Mean nearest-neighbour distance, minimum direct gap and lattice parameter c across a set of crystals of space group C2/c

We calculated the mean nearest-neighbour distance, minimum direct gap and lattice parameter c of 6 crystals of space group C2/c with optB88-vdW, running the calculations in SIESTA. The table gathers the results.

```
crystal  mean nearest-neighbour distance (Å)  minimum direct gap (eV)  c (Å)
LaNbO4                                  1.99                     3.70  5.242
MgSiO3                                  1.72                     4.70  5.376
SbO2                                    2.06                     1.87  5.451
MgGeO3                                  1.83                     2.88  5.580
MgTiO3                                  1.85                     3.92  5.720
TiGa2O5                                 1.93                     2.45  7.029
```

Start by finding the ends of the range. SbO2 has the largest mean nearest-neighbour distance in the table, 2.06 Å, and MgSiO3 has the smallest mean nearest-neighbour distance, 1.72 Å. In this table, minimum direct gap and mean nearest-neighbour distance tend to pull against each other, with a larger minimum direct gap in most cases pairing with a smaller mean nearest-neighbour distance. LaNbO4 and MgGeO3 run against this tendency. LaNbO4 has the larger minimum direct gap of the two (3.70 eV and 2.88 eV), while its mean nearest-neighbour distance is larger (1.99 Å and 1.83 Å).